# Volume per atom and net spin moment per atom: values for crystals of space group Amm2 that contain silicon

The following entries cover 10 crystals of space group Amm2 that contain silicon. Their volume per atom and net spin moment per atom are calculated values, obtained with PBE in VASP.

| crystal | volume per atom (Å³) | net moment per atom (μB) |
|---|---|---|
| La3MnNi2Si7 | 18.0 | 0.0 |
| MnFe4Si3 | 11.5 | 1.1 |
| Mn5Fe5Si6 | 11.9 | 1.3 |
| Zr2VIr3Si3 | 15.5 | 0.2 |
| Sc2V3Si3 | 15.3 | 0.0 |
| Ca5Co17Si2Ge6 | 15.1 | 0.4 |
| La4Fe3Si5 | 20.9 | 0.0 |
| Ti2VCo3Si3 | 12.7 | 0.1 |
| Lu2Fe8Si | 14.3 | 1.4 |
| V5Fe5Si6 | 12.0 | 0.4 |

Of the crystals listed, La4Fe3Si5 has the largest volume per atom, at 20.9 Å³, and MnFe4Si3 the smallest, at 11.5 Å³. There is a general tendency for the volume per atom to be smaller in crystals with a larger net spin moment per atom. Compared with Ti2VCo3Si3, Ca5Co17Si2Ge6 has the larger net spin moment per atom (0.4 μB against 0.1 μB) and yet the larger volume per atom (15.1 Å³ against 12.7 Å³). Another exception concerns Lu2Fe8Si and MnFe4Si3. Of the two, Lu2Fe8Si has the larger net spin moment per atom, 1.4 μB as opposed to 1.1 μB, whereas its volume per atom is larger: 14.3 Å³ for Lu2Fe8Si and 11.5 Å³ for MnFe4Si3.